**Computed effective electron mass and effective hole mass across crystals of four elements**

Below you'll find effective electron mass and effective hole mass of 7 crystals of four elements, as calculated with PW91 in VASP.

| crystal | structure | electron mass (mₑ) | hole mass (mₑ) |
|---|---|---|---|
| TaPb2BiO6 | Fm-3m | 0.333 | 0.3 |
| Zn2CdHgS4 | P3m1 | 0.099 | 0.3 |
| AlGa2P2N | Imm2 | 0.105 | 0.2 |
| Sc2AlGaO6 | P-6m2 | 0.552 | 1.2 |
| YAlAsP | Pmm2 | 0.432 | 0.8 |
| Zn2SiSnN4 | Pc | 0.179 | 0.5 |
| Y2TiSnO6 | R32 | 4.292 | 2.9 |

In general, a larger effective hole mass comes with a larger effective electron mass in this table. Not every crystal follows the trend. For Zn2CdHgS4 the effective hole mass is 0.3 mₑ, larger than the 0.2 mₑ of AlGa2P2N, and still its effective electron mass (0.099 mₑ) is smaller than that of AlGa2P2N (0.105 mₑ). Mean effective electron mass: 1.726 mₑ for the 3 crystals that contain oxygen, 0.204 mₑ for all the others. Y2TiSnO6 has the largest effective electron mass here (4.292 mₑ), and Zn2CdHgS4 the smallest (0.099 mₑ).